The table lists the minimum direct gap, ionisation energy and electron affinity of 11 films that contain lutetium. All values were calculated with HSE06@PBE in GPAW. Before these calculations, all structures had been relaxed with PBEsol.

\begin{tabular}{lrrrrr}
\hline
crystal & crystal structure & film & minimum direct gap (eV) & ionisation energy (eV) & electron affinity (eV) \\
\hline
Li2LuBiS4(010) & C2/m & 9.6 Å & 2.13 & 5.4 & 3.56 \\
LuNbO4(001) & P2/c & 7.8 Å & 5.58 & 8.5 & 2.95 \\
Lu2Si2O7(110) & C2/m & 5.3 Å & 5.37 & 7.8 & 2.45 \\
LuPO4(110) & I4\_1/amd & 9.6 Å & 6.53 & 8.9 & 2.37 \\
Lu2O3(0001) & P-3m1 & 17.2 Å & 5.65 & 7.9 & 2.29 \\
CsLuS2(11-20) & P6\_3/mmc & 5.9 Å & 2.94 & 4.5 & 1.56 \\
LuF3(10-10) & P-3m1 & 13.2 Å & 9.91 & 11.5 & 1.55 \\
LuYO3(11-20) & P3m1 & 7.2 Å & 4.52 & 5.8 & 1.45 \\
LaLuY2O6(11-20) & P3m1 & 3.7 Å & 4.42 & 5.8 & 1.45 \\
LaLuO3(11-20) & P3m1 & 7.5 Å & 4.71 & 5.5 & 1.12 \\
KLuF4(11-20) & R-3m & 3.9 Å & 8.93 & 9.9 & 1.11 \\
\hline
\end{tabular}

The electron affinity of Li2LuBiS4(010) is the largest in this set, at 3.56 eV. At the other end, KLuF4(11-20) has an electron affinity of 1.11 eV. Electron affinity and minimum direct gap show no clear relation in this table. LaLuO3(11-20) and KLuF4(11-20) have nearly the same electron affinity, at 1.12 eV and 1.11 eV. Their minimum direct gaps differ clearly, at 4.71 eV and 8.93 eV.